The table below lists electron affinity and minimum direct gap for 8 films that contain tellurium. All values are calculated, using PBE+D3 in CP2K 2026.2. The structures were relaxed first, with PBEsol. These calculations used them as they were.

| crystal | crystal structure | film | electron affinity (eV) | minimum direct gap (eV) |
|---|---|---|---|---|
| Hg6Te5Se(010) | Cm | 13.7 Å | 4.5 | 0.3 |
| HgTe(100) | zinc blende | 11.5 Å | 4.1 | 0.7 |
| ZnHg2Te2S(010) | Imm2 | 8.8 Å | 4.1 | 0.6 |
| Zn2Cd2TeSe3(010) | Cm | 10.5 Å | 4.0 | 1.5 |
| Cd2TeSe(11-20) | R3m | 6.7 Å | 3.9 | 1.5 |
| Zn3Cd2Te2S3(11-20) | R3m | 8.2 Å | 3.7 | 1.6 |
| Mg2Zn2TeSe3(11-20) | – | 8 Å, Te at the surface | 3.6 | 2.2 |
| CdHgTeSe(11-20) | R3m | 4.5 Å | 3.6 | 1.7 |

Of these crystals, 4 contain cadmium. Their mean electron affinity is 3.8 eV, against 4.1 eV for the rest. There is a rough inverse trend. A larger electron affinity mostly comes with a smaller minimum direct gap.